## Computed formation energy, density and volume per atom for a set of crystals of three elements

What follows is a table of formation energy, density and volume per atom for 10 crystals of three elements, computed with UPET 0.3.1 at the PET-MAD-S 1.6 level. The mean atomic mass is included for reference and comes from the formula, not from the calculations.

<table>
<tr><th>crystal</th><th>structure</th><th>formation energy (eV/atom)</th><th>mean atomic mass (u)</th><th>density (g/cm³)</th><th>volume per atom (Å³)</th></tr>
<tr><td>Li2Ag3Au3</td><td>P-6m2</td><td>-0.2487</td><td>116.05</td><td>11.7</td><td>16.5</td></tr>
<tr><td>HfCuGe</td><td>I4/mmm</td><td>-0.5564</td><td>104.89</td><td>11.0</td><td>15.8</td></tr>
<tr><td>GaIn5As6</td><td>Cm</td><td>-0.3819</td><td>91.11</td><td>5.5</td><td>27.4</td></tr>
<tr><td>W4Si5C3</td><td>Cm</td><td>0.3885</td><td>75.98</td><td>10.5</td><td>12.0</td></tr>
<tr><td>Zn3Se2S</td><td>Immm</td><td>-0.5928</td><td>64.36</td><td>6.0</td><td>17.9</td></tr>
<tr><td>Ti2SnC</td><td>P6_3/mmc</td><td>-0.8375</td><td>56.61</td><td>6.3</td><td>15.0</td></tr>
<tr><td>NaInF4</td><td>R-3m</td><td>-2.8959</td><td>35.63</td><td>4.7</td><td>12.7</td></tr>
<tr><td>Ca2PF</td><td>P-3m1</td><td>-2.0713</td><td>32.53</td><td>2.4</td><td>22.5</td></tr>
<tr><td>Al3InN4</td><td>Cm</td><td>-1.1935</td><td>31.47</td><td>4.5</td><td>11.6</td></tr>
<tr><td>Si2GeN4</td><td>P2_1/m</td><td>-0.9310</td><td>26.40</td><td>4.0</td><td>11.0</td></tr>
</table>

The formation energy is highest for W4Si5C3, with 0.3885 eV/atom, and lowest for NaInF4, with -2.8959 eV/atom. As a rule, though not without exceptions, the crystals whose formation energy is higher are also those whose mean atomic mass is higher. Set against NaInF4, Si2GeN4 breaks the pattern: with -0.9310 eV/atom its formation energy is higher than the -2.8959 eV/atom of NaInF4, but with 26.40 u its mean atomic mass is lower than the 35.63 u of NaInF4.